**Calculated minimum optical phonon frequency and bulk modulus of crystals of space group Pmn2_1**

The table below holds 11 crystals of space group Pmn2_1. Its columns give the minimum optical phonon frequency and bulk modulus. The values come from calculations with PET-OMat-S in UPET.

```
crystal   min. optical phonon at Γ (cm⁻¹)  bulk modulus (GPa)
FeAuSi2                             65.53              143.85
Ru2SiGe                            110.76              195.30
FeCoB2                             188.74              274.82
NiPdGe                              53.96              124.62
NiIrSiGe                            82.64              164.40
Al2CoCu                             96.50              138.02
MnFeP2                             180.14              177.36
InBAsP                              61.22               81.94
NiRu5                               83.96              279.12
NbMnSi2                            121.24              167.00
CdGeB2C                             19.53               89.48
```

The bulk modulus and the minimum optical phonon frequency tend to go together. A higher bulk modulus mostly comes with a higher minimum optical phonon frequency. NiRu5 and MnFeP2 do not fit the tendency. NiRu5 has a higher bulk modulus (279.12 GPa, against 177.36 GPa for MnFeP2). Its minimum optical phonon frequency is lower all the same (83.96 cm⁻¹, against 180.14 cm⁻¹).

Likewise, compare NiIrSiGe with Al2CoCu. The bulk modulus of NiIrSiGe is 164.40 GPa, and that of Al2CoCu is 138.02 GPa. The higher bulk modulus belongs to NiIrSiGe. The minimum optical phonon frequency of NiIrSiGe is nevertheless lower, with 82.64 cm⁻¹ against 96.50 cm⁻¹. For FeCoB2 and NiRu5, the bulk modulus nearly matches, at 274.82 GPa and 279.12 GPa. The minimum optical phonon frequency clearly does not, at 188.74 cm⁻¹ and 83.96 cm⁻¹. Of all crystals in the table, FeCoB2 has the highest minimum optical phonon frequency, at 188.74 cm⁻¹. The lowest minimum optical phonon frequency belongs to CdGeB2C, at 19.53 cm⁻¹. Among the crystals that contain iron, 3 in all, the mean minimum optical phonon frequency is 144.80 cm⁻¹. Among the remaining ones it is 78.73 cm⁻¹. Not every crystal in this list is known to be makeable. Calculations of this kind do not settle that. A few exist only on paper.